### Density of states at the Fermi level and maximum atomic spin moment of crystals that contain nickel

The table lists the density of states at the Fermi level and maximum atomic spin moment of 6 crystals that contain nickel, which we calculate with PBEsol in VASP. We use crystal structures that were previously relaxed with PBE.

```
crystal     structure  DOS at the Fermi level (states/eV per atom)  max. spin moment of an atom (μB)
Mn3CoNi2P3       Amm2                                        0.495                             2.606
Co3Ni2Pd5        Cmmm                                        1.427                             1.961
Fe4Ni            C2/m                                        0.883                             2.474
Fe2NiSn          Ama2                                        0.779                             2.491
NiPd             R-3m                                        1.748                             0.808
Fe3CoNi2P3       Amm2                                        0.849                             1.685
```

NiPd has the highest density of states at the Fermi level in the table (1.748 states/eV per atom), and Mn3CoNi2P3 has the lowest density of states at the Fermi level (0.495 states/eV per atom). In most cases, the crystal with the higher density of states at the Fermi level has the smaller maximum atomic spin moment.

Compared with Fe3CoNi2P3, Co3Ni2Pd5 has a higher density of states at the Fermi level (1.427 states/eV per atom against 0.849 states/eV per atom) but a larger maximum atomic spin moment (1.961 μB against 1.685 μB), contrary to the trend. The 3 crystals that contain iron have a mean density of states at the Fermi level of 0.837 states/eV per atom, and the others one of 1.223 states/eV per atom.